Mean nearest-neighbour distance and effective hole mass of crystals of three elements, as calculated

For 7 crystals of three elements we calculated the mean nearest-neighbour distance and effective hole mass with PBEsol in VASP 6.6.1, and the table collects the results. The mean atomic mass is not a calculated result. It follows directly from the formula.

| crystal | mean nearest-neighbour distance (Å) | mean atomic mass (u) | hole mass (mₑ) |
|---|---|---|---|
| Mg2P2O7 (C2/m) | 1.629 | 20.2 | 2.2 |
| Mg2CdO3 (Immm) | 2.115 | 34.8 | 1.2 |
| TaNb5N10 (Cm) | 1.987 | 49.1 | 0.5 |
| Al5InAs6 (P3m1) | 2.475 | 58.3 | 0.2 |
| ZnAl2Te4 (I-4) | 2.638 | 90.0 | 0.3 |
| Au3SbS3 (R3c) | 2.351 | 115.5 | 0.4 |
| CdPbSe2 (P-4m2) | 2.727 | 119.4 | 0.6 |

If you scan the mean nearest-neighbour distance column, the top value belongs to CdPbSe2 with 2.727 Å and the bottom value to Mg2P2O7 with 1.629 Å. If you sort by mean atomic mass, the mean nearest-neighbour distance tends to climb along with it. It is a tendency, not a strict rule. TaNb5N10 and Mg2CdO3 go against the trend. TaNb5N10 has the higher mean atomic mass of the two (49.1 u versus 34.8 u), but its mean nearest-neighbour distance of 1.987 Å is smaller than the 2.115 Å we get for Mg2CdO3.